The following table covers 9 point defects in crystals that contain manganese and gives their maximum atomic spin moment and density of states near the Fermi level as calculated with HSE06 in the unnamed code. The structures are relaxed with r2SCAN first and then used as they are.

```
crystal	crystal structure	defect	max. spin moment of an atom (μB)	DOS within 0.4 eV of the Fermi level (states/eV per atom)
MnPt7	Fm-3m	Pt vacancy (site 1 of 3), cell of 31 atoms	4.47	0.71
Mn5Si3	P6_3/mcm	Ga-doped, cell of 32 atoms	3.65	0.32
Mn3Al10	P6_3/mmc	close pair of Ga dopants, cell of 26 atoms	3.17	0.32
MnPt5P	P4/mmm	Co-doped, cell of 28 atoms	4.47	0.27
MnCo2Si	Heusler	Sb-doped, cell of 32 atoms	3.55	0.26
MnInCu4	P6_3mc	Mn-on-In antisite, cell of 36 atoms	4.51	0.25
MnNi3	Cu3Au type	Mo-doped, cell of 32 atoms	3.95	0.24
ScMnAsO	P4/nmm	Mn vacancy, cell of 31 atoms	4.24	0.18
Mn2ZnO6	P-31m	Mn vacancy, cell of 26 atoms	2.66	0.11
```

- At 0.71 states/eV per atom, the density of states near the Fermi level of the Pt vacancy in MnPt7 is the highest in the set. The Mn vacancy in Mn2ZnO6 has the lowest, 0.11 states/eV per atom.
- The table shows no clear relation between the maximum atomic spin moment and the density of states near the Fermi level.
- The Pt vacancy in MnPt7 and the Mn-on-In antisite in MnInCu4 share almost the same maximum atomic spin moment (4.47 μB, 4.51 μB) and still differ clearly in density of states near the Fermi level (0.71 states/eV per atom, 0.25 states/eV per atom).